Calculations with PBEsol in the unnamed plane-wave code gave the change in volume per atom and density of states near the Fermi level shown below for 9 point defects in crystals that contain vanadium.

```
crystal     crystal structure                      defect  change in volume (%)  DOS within 0.4 eV of the Fermi level (states/eV per atom)
V3Si                    Pm-3n  As-doped, cell of 32 atoms                 0.248                                                       1.21
VO2                  P4_2/mnm  Br-doped, cell of 24 atoms                 6.073                                                       0.53
Ta2NbVN4                 P3m1                     16.7% W                -0.217                                                       0.26
V2W2MoC3N2                 Cm                     11.1% S                 2.814                                                       0.20
VMo4Si2Ge              I4/mcm  Al-doped, cell of 32 atoms                 0.017                                                       0.61
VC                  rock salt                    12.5% Ti                 1.521                                                       0.50
VIr3               Cu3Au type  Ru-doped, cell of 32 atoms                -0.125                                                       0.66
V3Pd                    Pm-3n                    16.7% Mo                 2.341                                                       1.28
V                         bcc                    12.5% Ti                 2.948                                                       1.70
```

Sorting by density of states near the Fermi level gives no clear ordering of the change in volume per atom.